Calculations with PBEsol, run in Quantum ESPRESSO 7.5, supply the formation energy and Fermi velocity of the 8 crystals that contain bismuth in the table. The mean atomic mass in the table follows from the formula and not from the calculations.

```
crystal  structure  formation energy (eV/atom)  mean atomic mass (u)  mean Fermi velocity (×10⁵ m/s)
PbBi     rock salt                       0.095                   208                            13.1
BiSb     CsCl type                       0.138                   165                            13.1
SiPbBi2       P3m1                       0.350                   163                             6.6
HgBiS2        P3m1                      -0.038                   118                             3.3
InBi        P4/nmm                      -0.011                   162                             6.7
SrZrBi2       R-3m                      -0.614                   149                             5.7
HfCdBi2       R-3m                       0.002                   177                             7.2
ScBi     rock salt                      -0.736                   127                             6.5
```

The table shows a tendency for the mean atomic mass to increase along with the Fermi velocity. One exception involves BiSb and HfCdBi2. Although BiSb has the higher Fermi velocity, with 13.1 ×10⁵ m/s against 7.2 ×10⁵ m/s, its mean atomic mass of 165 u is lower than that of HfCdBi2, 177 u.